Exercise on crystals with the spinel structure: elastic constant C12 and transverse speed of sound

The table below lists the elastic constant C12 and transverse speed of sound of 6 crystals with the spinel structure, all calculated with r2SCAN in the unnamed code.

| crystal | C12 (GPa) | transverse speed of sound (km/s) |
|---|---|---|
| MgIn2O4 | 115 | 3.320 |
| ZnIn2O4 | 124 | 3.098 |
| Cd2SnO4 | 125 | 2.417 |
| Mg2SnO4 | 130 | 3.870 |
| ZnGa2O4 | 161 | 3.761 |
| ZnAl2O4 | 166 | 4.874 |

- No crystal in the table exceeds ZnAl2O4 in elastic constant C12 (166 GPa), and none falls below MgIn2O4 (115 GPa).
- Crystals with a higher transverse speed of sound mostly have a higher elastic constant C12 as well, although this is a tendency rather than a strict rule.
- A counterexample is found in MgIn2O4 and Cd2SnO4: 3.320 km/s against 2.417 km/s in transverse speed of sound, so MgIn2O4 has the higher transverse speed of sound, but 115 GPa against 125 GPa in elastic constant C12, so its elastic constant C12 is lower.
- Along ZnAl2O4 166 GPa, ZnGa2O4 161 GPa, ZnIn2O4 124 GPa, where a single element is replaced by the next one down its group, the elastic constant C12 decreases steadily.
- Averaged over the 3 crystals that contain zinc, the elastic constant C12 is 150 GPa. For the remaining crystals the average is 123 GPa.